**The net spin moments per atom of crystals of three elements**

The following table gives the calculated net spin moments per atom of 9 crystals of three elements. The calculations were carried out with PW91 in VASP 6.6.1. Relaxation of the crystal structures had been carried out with PBE before the present calculations were made. The column of mean atomic masses is derived from the formulae and does not depend on the calculations.

| crystal | structure | net moment per atom (μB) | mean atomic mass (u) |
|---|---|---|---|
| Fe3Co2Pt | Cmmm | 2.00 | 80 |
| MnCdTe2 | P3m1 | 1.25 | 106 |
| MnNi2Pt | Pmm2 | 1.19 | 92 |
| CdNiO2 | Fd-3m | 0.50 | 51 |
| SrRuO3 | Imma | 0.38 | 47 |
| TiV3O8 | Pmm2 | 0.25 | 27 |
| TiV3O8 | Immm | 0.25 | 27 |
| TiV3O8 | Pmmm | 0.25 | 27 |
| Ba2RuO4 | I4/mmm | 0.05 | 63 |

The mean atomic mass and the net spin moment per atom are broadly related in the same sense, a higher mean atomic mass usually going with a larger net spin moment per atom. Comparison of Ba2RuO4 with SrRuO3 shows a departure from this pattern. The mean atomic mass of Ba2RuO4 is higher (63 u compared with 47 u), whereas its net spin moment per atom is smaller (0.05 μB compared with 0.38 μB). The mean net spin moment per atom is 0.28 μB among the 6 crystals that contain oxygen and 1.48 μB among the remaining ones.